Crystals of space group Pmn2_1 and their calculated maximum zone-centre phonon frequency without LO shift and minimum optical phonon frequency

This table reports calculated maximum zone-centre phonon frequency without LO shift and minimum optical phonon frequency for 15 crystals of space group Pmn2_1. The calculations were made with PBEsol in Quantum ESPRESSO. The column of mean atomic masses is derived from the formulas alone.

```
crystal  mean atomic mass (u)  max. phonon at Γ, no LO shift (cm⁻¹)  min. optical phonon at Γ (cm⁻¹)
AlHO2                    15.0                                  1952                           256.74
B2PN                     16.7                                   996                           212.61
GaAlN2                   31.2                                   716                           156.00
ScNbSi2                  48.5                                   431                           154.92
Li3VO4                   17.0                                   843                           140.34
SnSiO4                   35.1                                   864                           124.25
FeAsCl                   55.4                                   378                           122.36
NiPdSi2                  55.3                                   436                           109.48
InAlN2                   42.5                                   720                           101.49
InHO2                    37.0                                  1850                           101.10
Al2AsP                   40.0                                   418                            71.60
GaInS2                   62.2                                   358                            48.73
AgBiF4                   65.5                                   396                            35.11
CdPbTe2                 143.7                                   120                            23.42
AgAsF4                   43.1                                   550                          -215.96
```

AlHO2 has the highest minimum optical phonon frequency in the table, at 256.74 cm⁻¹, while AgAsF4 has the lowest, at -215.96 cm⁻¹. The table shows a general trend of lower mean atomic masses in crystals with higher minimum optical phonon frequencies. ScNbSi2 does not fit this tendency: its minimum optical phonon frequency is higher than that of InHO2 (154.92 cm⁻¹ against 101.10 cm⁻¹), yet its mean atomic mass is higher (48.5 u against 37.0 u). The 3 crystals that contain arsenic have a mean minimum optical phonon frequency of -7.33 cm⁻¹, and the others one of 122.02 cm⁻¹.

I list imaginary phonon frequencies in the table as negative numbers. Wherever one appears, the structure is not stable in this form.